# Indium-doped crystals and their calculated substitution energy, change in volume per atom and distance to the site's neighbours

For 12 indium-doped crystals, the substitution energy, change in volume per atom and distance to the site's neighbours listed here were obtained from calculations with r2SCAN, carried out in the unnamed plane-wave code.

```
crystal	crystal structure	defect	substitution energy (eV)	change in volume (%)	mean distance to neighbours (Å)
Cd6Se5S	R3	In-doped, cell of 24 atoms	1.1	1.55	2.67
MgS	P6_3mc	In-doped, cell of 32 atoms	3.1	1.94	2.65
ZnS	P6_3mc	In-doped, cell of 32 atoms	2.1	2.88	2.59
Cd2Hg2Te3Se	R3m	In-doped, cell of 32 atoms	-0.3	0.85	2.84
Ge3Sn	P6_3mc	In-doped, cell of 32 atoms	0.1	1.13	2.64
Al2Ru	Fddd	In-doped, cell of 48 atoms	1.7	1.07	2.72
Si2N2O	Cmc2_1	In-doped, cell of 40 atoms	6.4	3.03	2.04
Zn7TeSe2S4	R3m	In-doped, cell of 42 atoms	1.9	2.06	2.70
Ba3Al3Ga2	P6_3/mmc	In-doped, cell of 32 atoms	0.0	1.26	2.86
ScAl	CsCl type	In-doped, cell of 32 atoms	0.1	1.11	2.97
Al2Ga5Sb7	Imm2	In-doped, cell of 28 atoms	0.0	1.42	2.80
MgWO4	P2/c	In-doped, cell of 24 atoms	4.1	2.93	2.16
```

A tendency is apparent: the distance to the site's neighbours is mostly smaller in those crystals where the substitution energy is higher. An exception is found in In-doped Zn7TeSe2S4 and In-doped Ge3Sn. The substitution energy of In-doped Zn7TeSe2S4 is higher (1.9 eV against 0.1 eV), but its distance to the site's neighbours, at 2.70 Å, is larger than that of In-doped Ge3Sn, at 2.64 Å. The values of distance to the site's neighbours lie between 2.04 Å, found for In-doped Si2N2O, and 2.97 Å, found for In-doped ScAl. The energies given here are for neutral defects and assume exchange of atoms with the pure elements.